Films with (100) faces and their minimum direct gap, electron affinity and mean nearest-neighbour distance

The minimum direct gap, electron affinity and mean nearest-neighbour distance shown here for 11 films with (100) faces were not measured but calculated, with PBE as implemented in GPAW 26.7.0.

```
crystal,crystal structure,film,minimum direct gap (eV),electron affinity (eV),mean nearest-neighbour distance (Å)
K2PdAs2(100),Cmcm,13.2 Å,0.248,2.309,2.80
Si3Se2O4(100),–,"8 Å, Se at the surface",3.601,2.335,1.77
KAlF4(100),I-4m2,7.3 Å,6.392,2.675,1.88
ScAlN2(100),C2/m,13.1 Å,1.085,2.966,2.09
PbSbBrO2(100),I4mm,3.9 Å,2.607,3.096,2.31
TlBiSeS(100),C2/m,15.1 Å,0.802,3.495,2.91
MgZn2SeS2(100),I-4m2,6.0 Å,2.161,3.595,2.36
In5As2P3(100),Imm2,8.6 Å,1.045,4.046,2.57
Al5AsP4(100),I-4,8.8 Å,0.901,4.625,2.37
Al2Ga3As5(100),Imm2,6.1 Å,0.634,4.803,2.48
GaAlAs2(100),P-4m2,6.1 Å,0.744,4.852,2.48
```

The mean nearest-neighbour distance ranged from 1.77 Å for Si3Se2O4(100) to 2.91 Å for TlBiSeS(100). The minimum direct gap and the mean nearest-neighbour distance tended to move in opposite directions: where the minimum direct gap was larger, the mean nearest-neighbour distance was usually smaller. An exception to this tendency was TlBiSeS(100): its minimum direct gap was larger than that of Al2Ga3As5(100) (0.802 eV against 0.634 eV), yet its mean nearest-neighbour distance was larger (2.91 Å against 2.48 Å).